# Effective hole mass, density, band gap and effective electron mass for a set of crystals that contain indium

The following table gives calculated values of effective hole mass, density, band gap and effective electron mass for 11 crystals that contain indium. All values were obtained with PBEsol in VASP 6.6.1.

| crystal | hole mass (mₑ) | density (g/cm³) | band gap (eV) | electron mass (mₑ) |
|---|---|---|---|---|
| Sc5InN6 (P2/m) | 0.41 | 5.130 | 0.423 | 0.25 |
| YGaIn2N4 (Pm) | 1.91 | 6.201 | 0.647 | 0.12 |
| Ca2In2O5 (C2/c) | 0.67 | 5.284 | 1.035 | 0.21 |
| In2CdTe4 (I-4) | 0.16 | 5.860 | 0.781 | 0.08 |
| Y6Sc4GaInN12 (C2/m) | 0.40 | 5.712 | 0.368 | 0.22 |
| AlIn4SbAs2P2 (C2) | 0.07 | 5.057 | 0.340 | 0.03 |
| Al3In2As5 (C2) | 0.15 | 4.582 | 0.949 | 0.07 |
| GaIn6P7 (R3m) | 0.13 | 4.697 | 0.454 | 0.06 |
| AlGa6InO12 (P1) | 3.64 | 5.766 | 2.094 | 0.24 |
| Cs2InAgClF5 (I4mm) | 1.43 | 5.059 | 1.818 | 0.44 |
| Y3AlIn2N6 (P31m) | 2.16 | 5.394 | 0.713 | 0.16 |

At the extremes of the table are AlGa6InO12, whose effective hole mass of 3.64 mₑ is the largest effective hole mass listed, and AlIn4SbAs2P2, whose effective hole mass of 0.07 mₑ is the smallest effective hole mass. As a rule, though with some exceptions, the crystals with a larger effective electron mass are also those with a larger effective hole mass. Sc5InN6 departs from this trend. Its effective electron mass is larger than that of Y3AlIn2N6 (0.25 mₑ against 0.16 mₑ), yet its effective hole mass is smaller (0.41 mₑ against 2.16 mₑ). A similar exception is presented by Y6Sc4GaInN12 and YGaIn2N4. Of the two, Y6Sc4GaInN12 has the larger effective electron mass (0.22 mₑ and 0.12 mₑ, respectively), while its effective hole mass of 0.40 mₑ is nonetheless smaller than the value of 1.91 mₑ obtained for YGaIn2N4.